### Surface energy, density of states near the Fermi level and work function of films that contain carbon

Below are 9 films that contain carbon with their surface energy, density of states near the Fermi level and work function. We computed them with PBEsol, using VASP 6.6.1.

```
crystal,crystal structure,film,surface energy (J/m²),DOS within 0.2 eV of the Fermi level (states/eV per atom),work function (eV)
TaNbC(11-20),P3m1,4.7 Å,3.47,0.8,3.58
TiNb3CN3(11-20),R3m,6.2 Å,2.78,0.5,3.66
TaNbC2(11-20),P-6m2,9.1 Å,2.76,0.6,3.99
Ti2NbCN2(001),Immm,13.7 Å,2.69,0.4,3.26
Nb4V2C3N3(100),C2/m,9.1 Å,2.53,0.4,3.86
YB2C2(101),P4/mbm,5.8 Å,2.14,0.3,3.51
HfTaNbC3(010),Imm2,4.5 Å,2.02,0.4,3.30
Hf2TaC3(001),I4/mmm,20.4 Å,1.91,0.2,3.53
HfTi2Nb3C6(100),C2/m,6.6 Å,1.81,0.2,3.87
```

Of the crystals, 3 contain hafnium. Their mean density of states near the Fermi level is 0.3 states/eV per atom, against 0.5 states/eV per atom for the others. A higher surface energy tends to go with a higher density of states near the Fermi level. TiNb3CN3(11-20) and TaNbC2(11-20) break the trend. With 2.78 J/m², the surface energy of TiNb3CN3(11-20) is higher than the 2.76 J/m² of TaNbC2(11-20). The density of states near the Fermi level of TiNb3CN3(11-20) is lower, though: 0.5 states/eV per atom against 0.6 states/eV per atom.